# Point defects in crystals that contain caesium and their calculated change in volume per atom and distance to the site's neighbours

The table below lists the change in volume per atom and distance to the site's neighbours of 17 point defects in crystals that contain caesium, calculated with PET-OMat-S in UPET 0.3.1.

| crystal | crystal structure | defect | change in volume (%) | mean distance to neighbours (Å) |
|---|---|---|---|---|
| Cs3RbBr4 | Im-3m | I-doped, cell of 32 atoms | 1.43 | 3.865 |
| Cs2InAgCl6 | Fm-3m | 16.7% Se | 4.25 | 2.613 |
| Cs2Rb2PCl | R-3m | S-doped, cell of 24 atoms | -2.25 | 3.568 |
| CsAlO2 | I4_1/amd | Ge-doped, −1% biaxial strain in the (001) plane, cell of 32 atoms | 0.61 | 1.773 |
| CsRbCl2O6 | R3m | Te-doped, cell of 30 atoms | -1.14 | 1.864 |
| Cs2PtC2 | P-3m1 | Ir-doped, cell of 30 atoms | 0.07 | 1.975 |
| CsLaS2 | R-3m | Hf-doped, cell of 28 atoms | -3.65 | 2.622 |
| CsTlBrCl | P4mm | Cd-doped, cell of 32 atoms | -1.19 | 2.598 |
| CsCuO2 | Cmcm | 12.5% Zn | 0.69 | 1.944 |
| Cs2TiPS | Pmmm | Si-doped, cell of 25 atoms | 0.98 | 2.651 |
| CsCaCl3 | Cmmm | Lu-doped, −1.5% biaxial strain in the (110) plane, cell of 30 atoms | -1.36 | 2.592 |
| Cs2SnI3Br3 | Fmm2 | 16.7% S | -2.18 | 2.415 |
| Cs | hcp | Rb-doped, cell of 36 atoms | -0.55 | 5.402 |
| CsSbP2O8 | P-3 | 12.5% N | 2.94 | 1.600 |
| CsAl3 | I-4m2 | Pb-doped, cell of 24 atoms | 3.01 | 2.853 |
| Cs2Na2PBr | P4mm | 25% Pb | 25.68 | 2.724 |
| Cs2BrCl | P4/mmm | 25% S, +1.2% biaxial strain in the (001) plane | 0.24 | 3.956 |

The change in volume per atom is largest for Cs2Na2PBr with 25% Pb (25.68 %) and smallest for Hf-doped CsLaS2 (-3.65 %). The distance to the site's neighbours and the change in volume per atom appear to be unrelated in this table.